## Calculated ionisation energy, electron affinity and band gap of sheets that contain selenium

Here you'll find 10 sheets that contain selenium. For each, the ionisation energy, electron affinity and band gap were calculated with r2SCAN+rVV10 in VASP. For the structures, we relied on a prior relaxation with PBE+D3(BJ).

| crystal | form | ionisation energy (eV) | electron affinity (eV) | band gap (eV) |
|---|---|---|---|---|
| Zr2HfSe6 | 2 layers | 5.83 | 5.23 | 0.600 |
| Bi2Se2S | 2 layers | 5.82 | 5.07 | 0.749 |
| HfSe2 | 2 layers | 5.80 | 5.06 | 0.742 |
| Pt2SnSe6 | 2 layers | 5.41 | 4.80 | 0.607 |
| PtSe2 | parallel, Se over a deeper Se | 5.05 | 4.70 | 0.353 |
| Bi2TeSe2 | single layer | 6.19 | 4.67 | 1.516 |
| Bi5SbTe8Se | 2 layers | 5.08 | 4.47 | 0.611 |
| MoSe2 | 3 layers | 5.19 | 4.16 | 1.022 |
| WSe2 | parallel, Se over Se | 5.29 | 3.72 | 1.564 |
| W2TeSe3 | 2 layers | 4.64 | 3.50 | 1.135 |

The ionisation energy ranges from 4.64 eV for W2TeSe3 up to 6.19 eV for Bi2TeSe2. On the whole, a higher ionisation energy goes along with a larger electron affinity in this table. Bi2TeSe2 doesn't follow this tendency: its ionisation energy is higher than that of HfSe2 (6.19 eV against 5.80 eV), yet its electron affinity is smaller (4.67 eV against 5.06 eV).